For 6 crystals that contain sulfur I ran r2SCAN0 calculations in VASP 6.6.1. The table shows the resulting band gaps. The structures were relaxed beforehand with PBE+D3(BJ), not with the method used for these values. The average atomic mass is fixed by the formula, so it doesn't depend on the calculations.

```
crystal     structure  band gap (eV)  mean atomic mass (u)
Hf2TiSe3S3       P3m1           1.63                  82.0
W2SeS3          P-3m1           1.96                  90.5
ZrSnSeS3         P3m1           2.04                  64.2
MoS2         P6_3/mmc           2.10                  53.4
GaInSeS         P-6m2           2.43                  73.9
SnS2        CdI2 type           2.94                  60.9
```

Of all the entries, SnS2 comes out with the largest band gap (2.94 eV), while the smallest band gap belongs to Hf2TiSe3S3 (1.63 eV). Crystals with a higher mean atomic mass mostly have a smaller band gap, though not in every case. One case that doesn't fit is W2SeS3 compared with Hf2TiSe3S3. The mean atomic mass of W2SeS3 is 90.5 u and that of Hf2TiSe3S3 is 82.0 u, but the band gap of W2SeS3 (1.96 eV) is larger than the 1.63 eV of Hf2TiSe3S3.